Table of density, mean nearest-neighbour distance and c-axis phonon-limited resistivity at 300 K for crystals of space group R3m

For 10 crystals of space group R3m, density, mean nearest-neighbour distance and c-axis phonon-limited resistivity at 300 K were calculated with PBEsol using the unnamed plane-wave code. The results are given below.

| crystal | density (g/cm³) | mean nearest-neighbour distance (Å) | c-axis phonon-limited resistivity at 300 K (μΩ cm) |
|---|---|---|---|
| BaNiCu2 | 6.75 | 2.5364 | 43.4 |
| Nb2AlC | 6.51 | 2.3380 | 65.4 |
| Nb2GaC | 7.85 | 2.3275 | 65.2 |
| ZrHfCN | 10.18 | 2.2827 | 11.1 |
| V2GaC | 6.59 | 2.1666 | 53.6 |
| TaWC | 16.11 | 2.1283 | 20.1 |
| TaNbVC2 | 9.89 | 2.1282 | 13.7 |
| HfVMoC2 | 9.83 | 2.1134 | 23.5 |
| VWN | 12.41 | 2.0488 | 27.6 |
| ZrTiN2 | 5.21 | 2.0087 | 29.8 |

Crystals with a higher density mostly have a lower c-axis phonon-limited resistivity at 300 K. The tendency does not hold for Nb2GaC compared with ZrTiN2. Although the density of Nb2GaC is higher (7.85 g/cm³ against 5.21 g/cm³), its c-axis phonon-limited resistivity at 300 K, 65.2 μΩ cm, is higher than the 29.8 μΩ cm of ZrTiN2. The largest value of c-axis phonon-limited resistivity at 300 K is found for Nb2AlC, the smallest for ZrHfCN. The two values are 65.4 μΩ cm and 11.1 μΩ cm.